## Computed substitution energy and gap between filled and empty levels for a set of point defects in crystals that contain chlorine

We calculate the substitution energy and gap between filled and empty levels of 14 point defects in crystals that contain chlorine with PBE, using GPAW, and collect the results in the table below.

```
crystal	crystal structure	defect	substitution energy (eV)	gap between filled and empty levels (eV)
CsCl	CsCl type	Br-doped, cell of 32 atoms	0.3	4.9
Mg2ZnCl6	–	Br-doped, sheet, cell of 27 atoms	0.4	4.5
K6BrCl5	P2/m	Cu-doped, cell of 24 atoms	3.6	2.9
TiZnCl2O2	–	Br-doped, sheet, cell of 24 atoms	0.4	2.2
AgCl	rock salt	I-doped, cell of 32 atoms	0.4	0.8
K2NaCl3	P-3m1	Pb-doped, cell of 24 atoms	3.3	0.5
CrCl3	–	Ti-doped, sheet, cell of 32 atoms	-1.8	0.3
Ag3BrCl2	Immm	Mg-doped, cell of 30 atoms	-2.0	0.0
Cs2AgBiCl6	Fm-3m	Si-doped, cell of 40 atoms	1.4	0.0
CuCl	zinc blende	Te-doped, cell of 32 atoms	1.0	0.0
CsK3Cl4	C2/m	Ba-doped, cell of 32 atoms	0.8	0.0
LiAgCl2	C2/m	Cd-doped, cell of 32 atoms	3.1	0.0
Cs2HfCl6	Fm-3m	S-doped, cell of 36 atoms	3.1	0.0
Sr2NCl	R-3m	S-doped, cell of 28 atoms	-1.6	0.0
```

Knowing the gap between filled and empty levels of a crystal here tells you little about its substitution energy. The 3 crystals that contain potassium have a mean substitution energy of 2.6 eV. The others average 0.4 eV.